## Density, volume per atom and Fermi velocity of crystals that contain titanium

Here, 8 crystals that contain titanium are listed with their density, volume per atom and Fermi velocity. Each value was computed with AM05 in VASP 6.6.1.

```
crystal  structure  density (g/cm³)  volume per atom (Å³)  mean Fermi velocity (×10⁵ m/s)
TiPt     CsCl type           13.089                15.411                           3.966
TiTaNb2       P4mm            9.936                17.323                           3.837
HfTiCN      P4/mmm            9.786                10.706                           6.924
TiPtSi2       Pmmm            8.989                13.814                           4.408
TiPd          R-3m            8.442                15.173                           3.247
Ti2SiGe       C2/m            5.508                14.807                           3.763
TiN       P6_3/mmc            4.705                10.919                           4.934
TiAl        P4/mmm            3.940                15.772                           3.714
```

Most crystals with a larger volume per atom show a lower Fermi velocity. This does not have to hold for every pair. One exception can be seen when TiTaNb2 is compared with TiPd. TiTaNb2 has the larger volume per atom, 17.323 Å³ against 15.173 Å³. But its Fermi velocity is higher, 3.837 ×10⁵ m/s against 3.247 ×10⁵ m/s.